# A computational survey of substitution energy and density of states near the Fermi level in point defects in crystals that contain tantalum

I calculated the substitution energy and density of states near the Fermi level of 13 point defects in crystals that contain tantalum with PBE in CP2K and list the results in the table below.

```
crystal    crystal structure                                                                defect  substitution energy (eV)  DOS within 0.4 eV of the Fermi level (states/eV per atom)
Ta2NbN3                  P-6                                            Hf-doped, cell of 36 atoms                      -1.6                                                      0.101
ScTaC2                  R-3m                                            Si-doped, cell of 28 atoms                       2.8                                                      0.190
Ta2NbAl9                Fmmm                                             W-doped, cell of 36 atoms                       0.8                                                      0.193
HfTaC2                  R-3m                                             B-doped, cell of 28 atoms                       0.6                                                      0.267
HfTa2C3                P-3m1                                            Mn-doped, cell of 24 atoms                       2.8                                                      0.285
Ta5NbC6                 P2/m                                            Hf-doped, cell of 24 atoms                      -0.9                                                      0.312
TiTaWC3                 I4mm                                            Zr-doped, cell of 30 atoms                       0.0                                                      0.340
TaNb3C3                  R3m  Mo-doped, +1.5% biaxial strain in the (0001) plane, cell of 28 atoms                       0.4                                                      0.380
TaNbC2                 P-3m1                                            Mo-doped, cell of 32 atoms                       1.1                                                      0.418
TiTa2WSi4               Pmm2                                            Mo-doped, cell of 32 atoms                       0.0                                                      0.487
TiTaSi2                 Immm                                            Ge-doped, cell of 32 atoms                       0.3                                                      0.493
TiTaAl8                 P2/m                                             B-doped, cell of 40 atoms                       1.5                                                      0.523
TaC                  WC type                                            Se-doped, cell of 36 atoms                       0.4                                                      0.615
```

Se-doped TaC shows the highest density of states near the Fermi level in the table, 0.615 states/eV per atom, while Hf-doped Ta2NbN3 shows the lowest, 0.101 states/eV per atom. I find no clear relation between the substitution energy and the density of states near the Fermi level in this set. The 4 crystals that contain titanium have a mean density of states near the Fermi level of 0.461 states/eV per atom, against 0.307 states/eV per atom for the rest. Defect energies are given for neutral defects, with atoms exchanged with the pure elements.